Formation energy, mean nearest-neighbour distance and Fermi velocity, crystals of space group I4/mmm

Formation energy, mean nearest-neighbour distance and Fermi velocity were calculated for 10 crystals of space group I4/mmm with PBE in VASP and are collected below.

| crystal | formation energy (eV/atom) | mean nearest-neighbour distance (Å) | mean Fermi velocity (×10⁵ m/s) |
|---|---|---|---|
| VAl3 | -0.2941 | 2.66 | 2.124 |
| Cu2Rh | 0.0709 | 2.58 | 3.213 |
| VPd3 | -0.2576 | 2.74 | 2.851 |
| TaPd3 | -0.4779 | 2.78 | 5.170 |
| PdIr2 | 0.0911 | 2.69 | 3.825 |
| Mn3Al | -0.1598 | 2.58 | 2.605 |
| AlSn2 | 0.1308 | 3.06 | 10.778 |
| Al3Cu | -0.0465 | 2.78 | 12.792 |
| Co3Ag | 0.3522 | 2.61 | 2.535 |
| Li3Al | -0.0875 | 2.84 | 6.648 |

In most rows a larger mean nearest-neighbour distance goes with a higher Fermi velocity. VAl3 and Cu2Rh go against the trend. Mean nearest-neighbour distance: 2.66 Å and 2.58 Å. Fermi velocity: 2.124 ×10⁵ m/s and 3.213 ×10⁵ m/s, so the Fermi velocity of VAl3 is lower.